Table of crystals that contain gallium with computed band gaps

Here we have 10 crystals that contain gallium. Their band gaps were computed with WC, using FLEUR. For the structures, we relied on a prior relaxation with PBEsol. The formula alone gives the mean atomic mass, so that column does not depend on the calculations.

```
crystal	structure	band gap (eV)	mean atomic mass (u)
GaInTe2	I4/mcm	0.0	109.94
GaInSbAs	P3m1	0.0	95.31
AlGaSe3	R32	0.0	66.72
VGa3	Pm-3n	0.0	65.03
Ga2AsN	P-4m2	0.0	57.09
Al2Ga2SbAsP2	Cm	0.5	56.51
YAl2GaN4	P3m1	1.8	33.58
GaAlN2	P3m1	2.8	31.18
AlGaO3	C2/m	3.3	28.94
AlGaB2N4	Amm2	3.0	21.79
```

- For most of these crystals, a higher mean atomic mass goes along with a smaller band gap.
- The tendency does not hold for AlGaO3 compared with AlGaB2N4. Although the mean atomic mass of AlGaO3 is higher, at 28.94 u against 21.79 u, its band gap of 3.3 eV is larger than the 3.0 eV of AlGaB2N4.
- If we split the table, the 6 crystals that contain aluminium average 1.9 eV in band gap, the remaining ones 0.0 eV.